The table lists the density, mean nearest-neighbour distance and formation energy of 15 crystals that contain niobium, calculated with r2SCAN in VASP 6.6.1. The mean atomic mass in the table is taken from the chemical formula, not from the calculations.

| crystal | structure | density (g/cm³) | mean nearest-neighbour distance (Å) | mean atomic mass (u) | formation energy (eV/atom) |
|---|---|---|---|---|---|
| Zr2TiNbSi8 | Pmm2 | 4.854 | 2.538 | 45.66 | -0.5536 |
| NbInO4 | I-4m2 | 5.389 | 2.007 | 45.29 | -2.4678 |
| NbV2SnO8 | Immm | 5.561 | 1.970 | 36.79 | -2.5202 |
| NbGe2B | P3m1 | 6.020 | 2.270 | 62.24 | 0.2191 |
| Nb5SiC6 | P31m | 6.169 | 2.030 | 47.06 | -0.3535 |
| KSrNbWO6 | F-43m | 6.535 | 2.145 | 49.95 | -2.7675 |
| TiNb2CoCu6 | P4mm | 8.488 | 2.496 | 67.39 | 0.0496 |
| NbMo2N3 | P-6m2 | 8.806 | 2.190 | 54.47 | -0.7337 |
| Ti2TaNbCu4 | P4/mmm | 8.867 | 2.658 | 77.97 | 0.0827 |
| TiTa2Nb3C6 | Pm | 9.526 | 2.208 | 63.38 | -0.7934 |
| NbAg3 | Cu3Au type | 9.684 | 2.934 | 104.13 | 0.6274 |
| TiTa2NbC4 | C2/m | 10.437 | 2.202 | 68.84 | -0.8375 |
| Ta2NbN3 | P3m1 | 10.542 | 1.971 | 82.80 | -0.9375 |
| Nb3W | R-3m | 11.083 | 2.820 | 115.64 | -0.0187 |
| Ta2NbW3C5 | P1 | 13.876 | 2.131 | 96.94 | -0.2976 |

Where the mean atomic mass is higher, the density is usually higher as well. The tendency does not hold for Zr2TiNbSi8 and NbV2SnO8. The mean atomic mass of Zr2TiNbSi8 is higher, 45.66 u against 36.79 u, but its density, 4.854 g/cm³, is lower than that of NbV2SnO8, 5.561 g/cm³. The volume per atom of Zr2TiNbSi8 is 15.6 Å³, against 11.0 Å³ for NbV2SnO8. This is why Zr2TiNbSi8 is less dense than NbV2SnO8 even though its mean atomic mass is higher. The density ranges from 4.854 g/cm³ for Zr2TiNbSi8 to 13.876 g/cm³ for Ta2NbW3C5. For the 5 crystals that contain tantalum, the mean density is 10.650 g/cm³. For the remaining crystals it is 7.259 g/cm³.

Whether every crystal listed here can be synthesized is not shown by calculations of this kind. Some are known only as hypothetical structures.